**Computed density of states near the Fermi level and defect formation energy for point defects in crystals that contain boron**

With r2SCAN in VASP 6.6.1, the density of states near the Fermi level and defect formation energy were calculated for 18 point defects in crystals that contain boron, and the table collects the results.

| crystal | crystal structure | defect | DOS within 0.4 eV of the Fermi level (states/eV per atom) | defect formation energy (eV) |
|---|---|---|---|---|
| ReB2 | P6_3/mmc | B-on-Re antisite, cell of 54 atoms | 0.20 | 6.7 |
| CaRh2B2 | Fddd | Ca-on-Rh antisite, cell of 30 atoms | 0.30 | 4.7 |
| Lu2AlGaB8 | Amm2 | Lu vacancy, cell of 23 atoms | 0.14 | 3.9 |
| TiW2B6 | R-3m | W-on-Ti antisite, cell of 36 atoms | 0.37 | 3.7 |
| YSc3B8 | P6/mmm | B vacancy (site 2 of 2), cell of 23 atoms | 0.31 | 2.8 |
| TaB2 | P6/mmm | H interstitial, cell of 25 atoms | 0.30 | 2.7 |
| W2B | I4/mcm | N interstitial, cell of 25 atoms | 0.48 | 2.6 |
| NbB2 | P6/mmm | H interstitial, cell of 25 atoms | 0.31 | 2.4 |
| RuReB4 | P-6m2 | B vacancy (site 1 of 2), cell of 23 atoms | 0.27 | 2.4 |
| InBP2 | P3m1 | B-on-P antisite (3-fold site), cell of 36 atoms | 0.13 | 2.0 |
| TiNbB4 | P6/mmm | Nb-on-Ti antisite, cell of 54 atoms | 0.25 | 1.1 |
| GaBAsP | P3m1 | P-on-B antisite, cell of 36 atoms | 0.08 | 1.1 |
| AlBSb2 | R3m | Al vacancy, cell of 27 atoms | 0.18 | 1.1 |
| Ta3B4 | Immm | B vacancy (3-fold site), cell of 34 atoms | 0.22 | 0.8 |
| Cr3B2 | P4/mbm | H interstitial, cell of 31 atoms | 0.71 | 0.8 |
| LaRh3B2 | P6/mmm | B vacancy, cell of 35 atoms | 0.43 | 0.7 |
| Ta2BP | R-3m | O interstitial, cell of 29 atoms | 0.33 | -0.8 |
| Nb6BC3 | Amm2 | B-on-C antisite (next to 1 C and 8 Nb), cell of 30 atoms | 0.37 | -1.1 |

The defect formation energy does not follow the density of states near the Fermi level in any clear way here. The defect formation energy of the B-on-Re antisite in ReB2, 6.7 eV, is the highest in the table, and that of the B-on-C antisite in Nb6BC3, -1.1 eV, is the lowest. The defects carry no charge, and their energies assume exchange of atoms with the pure elements.